This table contains 12 point defects in crystals that contain copper. Their outward shift of the neighbours and maximum gap near the Fermi level were not taken from experiment but calculated with r2SCAN in the unnamed code.

\begin{tabular}{lrrrr}
\hline
crystal & crystal structure & defect & mean outward shift of neighbours (Å) & max. gap near the Fermi level (eV) \\
\hline
CuGeF6 & P-1 & Cu vacancy, cell of 31 atoms & 0.064 & 4.0 \\
AlGaCu2S4 & I-4 & Al-on-Ga antisite, cell of 32 atoms & -0.024 & 1.8 \\
TaCu3Se4 & P-43m & Cu vacancy, cell of 31 atoms & 0.018 & 1.8 \\
CsCuC2 & P4\_2/mmc & C vacancy, cell of 31 atoms & -0.597 & 1.5 \\
ScGaCu2O4 & P-3m1 & Ga-on-Sc antisite, cell of 32 atoms & -0.078 & 1.3 \\
Li2CuWMoO8 & P1 & Li vacancy (site 1 of 2), cell of 25 atoms & 0.089 & 1.2 \\
Cu3TeS3Cl & R3m & Cu vacancy, cell of 31 atoms & 0.022 & 1.1 \\
Cd3Cu2Sn3O8 & C2 & Cd-on-Sn antisite (site 1 of 2), cell of 32 atoms & 0.134 & 0.7 \\
CrCuS2 & R3m & Cu-on-Cr antisite, cell of 28 atoms & 0.025 & 0.6 \\
InCu7O4 & C2/m & Cu vacancy (site 2 of 4), cell of 23 atoms & 0.085 & 0.5 \\
Ga4InCu3O8 & Pmm2 & Cu vacancy (site 2 of 3), cell of 31 atoms & 0.129 & 0.5 \\
GaInCu2O4 & P-3m1 & Ga vacancy, cell of 31 atoms & 0.203 & 0.4 \\
\hline
\end{tabular}

The maximum gap near the Fermi level ranges from 0.4 eV for the Ga vacancy in GaInCu2O4 to 4.0 eV for the Cu vacancy in CuGeF6. The maximum gap near the Fermi level and the outward shift of the neighbours largely run in opposite directions: the larger the outward shift of the neighbours, the smaller the maximum gap near the Fermi level in most cases. Against this tendency, the maximum gap near the Fermi level of the Cu vacancy in CuGeF6 (4.0 eV) is larger than that of the Ga-on-Sc antisite in ScGaCu2O4 (1.3 eV), even though the outward shift of the neighbours of the Cu vacancy in CuGeF6 (0.064 Å) is larger than that of the Ga-on-Sc antisite in ScGaCu2O4 (-0.078 Å). When the table is divided into the 3 crystals that contain indium and the rest, mean values of the maximum gap near the Fermi level of 0.5 eV and 1.6 eV are found.